This table reports the band gap and effective hole mass of 10 crystals of space group R32 that contain oxygen, calculated with PBE using VASP. As for the mean atomic mass, it is fixed by the formula and does not depend on the calculations.

```json
[
  {"crystal": "CrBiO3", "band gap (eV)": 0.4, "hole mass (mₑ)": 0.8, "mean atomic mass (u)": 62},
  {"crystal": "CeAl2PbO6", "band gap (eV)": 0.4, "hole mass (mₑ)": 1.7, "mean atomic mass (u)": 50},
  {"crystal": "CeGa2PbO6", "band gap (eV)": 0.5, "hole mass (mₑ)": 1.9, "mean atomic mass (u)": 58},
  {"crystal": "CeIn2PbO6", "band gap (eV)": 0.6, "hole mass (mₑ)": 2.2, "mean atomic mass (u)": 67},
  {"crystal": "PbGeO3", "band gap (eV)": 1.0, "hole mass (mₑ)": 0.8, "mean atomic mass (u)": 66},
  {"crystal": "MgAl2SnO6", "band gap (eV)": 1.5, "hole mass (mₑ)": 0.6, "mean atomic mass (u)": 29},
  {"crystal": "CaZrIn2O6", "band gap (eV)": 2.5, "hole mass (mₑ)": 1.6, "mean atomic mass (u)": 46},
  {"crystal": "NaLiTa2O6", "band gap (eV)": 3.0, "hole mass (mₑ)": 2.4, "mean atomic mass (u)": 49},
  {"crystal": "Al3InO6", "band gap (eV)": 3.5, "hole mass (mₑ)": 1.9, "mean atomic mass (u)": 29},
  {"crystal": "LaYSc2O6", "band gap (eV)": 3.9, "hole mass (mₑ)": 0.8, "mean atomic mass (u)": 41}
]
```

There is a general tendency for the band gap to be smaller where the mean atomic mass is higher. An exception is PbGeO3: its mean atomic mass (66 u) is higher than that of CeAl2PbO6 (50 u), yet its band gap, 1.0 eV, is larger than that of CeAl2PbO6 (0.4 eV). CeIn2PbO6 and CrBiO3 provide a further exception: with 67 u, the mean atomic mass of CeIn2PbO6 is higher than the 62 u of CrBiO3, while the band gap of CeIn2PbO6, at 0.6 eV, is larger than that of CrBiO3 (0.4 eV). The 4 crystals that contain lead have a mean band gap of 0.6 eV, compared with 2.5 eV for the rest.

These calculations do not establish that all of the crystals can be made, and some of them exist only on paper.